# Maximum lasting d-shell moment and maximum instantaneous d-shell moment of crystals that contain nickel

Below you will find 12 crystals that contain nickel, together with their maximum lasting d-shell moment and maximum instantaneous d-shell moment. These numbers were calculated using w2dynamics and PBEsol+DMFT. Note for beginners: the structures were not relaxed with the same method. That step was done beforehand with PBEsol. DMFT describes the paramagnet at 600 K. Bear in mind that the mean atomic mass needs no calculation of this kind, since it comes straight from the formula.

| crystal | structure | mean atomic mass (u) | max. lasting moment of a d shell (μB) | max. instantaneous moment of a d shell (μB) |
|---|---|---|---|---|
| MnInNiRh | Pmmm | 83 | 3.83 | 3.9 |
| MnGaNiRh | Pmmm | 72 | 3.71 | 3.8 |
| MnAlNiRh | Pmmm | 61 | 3.70 | 3.8 |
| MnAlNiAu | Pmmm | 84 | 3.27 | 3.5 |
| Al3FeNi4 | Cmmm | 46 | 2.34 | 2.6 |
| Nd2NiO4 | I4/mmm | 59 | 1.80 | 1.9 |
| Ni5Cu3 | R-3m | 61 | 0.32 | 1.0 |
| NiPt | P4/mmm | 127 | 0.31 | 1.1 |
| NiPd2Sn | P4/mmm | 98 | 0.19 | 1.0 |
| NiS | rock salt | 45 | 0.18 | 1.1 |
| YNi2 | cubic Laves | 69 | 0.05 | 1.0 |
| NdAl2Ni | Cmcm | 64 | 0.03 | 1.0 |

As a rule, crystals with a larger maximum instantaneous d-shell moment also have a larger maximum lasting d-shell moment, though there are exceptions. Compare NiS with Ni5Cu3. Although NiS has the larger maximum instantaneous d-shell moment of the two (1.1 μB and 1.0 μB), its maximum lasting d-shell moment of 0.18 μB is smaller than the 0.32 μB of Ni5Cu3. Of the crystals in the table, MnInNiRh has the largest maximum lasting d-shell moment, at 3.83 μB, and NdAl2Ni has the smallest, at 0.03 μB.

A calculation like this says nothing about whether all of these crystals can be made. Some exist only on paper.